**Table of band gaps for crystals of space group Pmmn**

Listed are 6 crystals of space group Pmmn with their band gaps, as calculated in SIESTA 5.4.2 with PW91. These calculations used structures relaxed previously with PBE. The mean atomic mass was derived from the formula alone.

| crystal | band gap (eV) | mean atomic mass (u) |
|---|---|---|
| Ta2O5 | 2.159 | 63.1 |
| ScInN2 | 1.661 | 46.9 |
| ScGaN2 | 1.492 | 35.7 |
| ScAlN2 | 0.882 | 25.0 |
| BaLi2Si | 0.000 | 44.8 |
| ScTiN2 | 0.000 | 30.2 |

Where the band gap was larger, the mean atomic mass was mostly higher too. Against this tendency, ScAlN2 had a larger band gap than BaLi2Si (0.882 eV and 0.000 eV) but a lower mean atomic mass (25.0 u and 44.8 u). PW91 band gaps tend to be smaller than the measured ones.